Calculated values of the electron affinity, minimum direct gap and ionisation energy for 8 sheets that contain selenium are collected in the table. The calculations used r2SCAN+rVV10 in the unnamed plane-wave code. Structures were not relaxed with the method used here but earlier, with PBE+D3(BJ).

\begin{tabular}{lrrrr}
\hline
crystal & form & electron affinity (eV) & minimum direct gap (eV) & ionisation energy (eV) \\
\hline
InSe & 2 layers & 4.51 & 1.467 & 5.93 \\
Ga3SeS2 & 3 layers & 3.88 & 1.976 & 5.85 \\
Sb2Se3 & 3 layers & 4.21 & 1.082 & 5.16 \\
Re3Se4Cl & single layer & 5.29 & 1.495 & 6.61 \\
Hf4Se3S5 & 3 layers & 5.20 & 1.020 & 6.22 \\
BiSbTe2Se & single layer & 4.33 & 1.309 & 5.45 \\
Ga3Te2Se & single layer & 3.48 & 1.878 & 5.36 \\
Zr3HfSe8 & 2 layers & 5.26 & 0.580 & 5.84 \\
\hline
\end{tabular}

Re3Se4Cl has the highest ionisation energy in the table, 6.61 eV, and Sb2Se3 the lowest, 5.16 eV. In most cases, a crystal with a higher ionisation energy also has a larger electron affinity. Compare InSe with Zr3HfSe8. The ionisation energy of InSe is higher (5.93 eV against 5.84 eV), while its electron affinity is smaller (4.51 eV against 5.26 eV).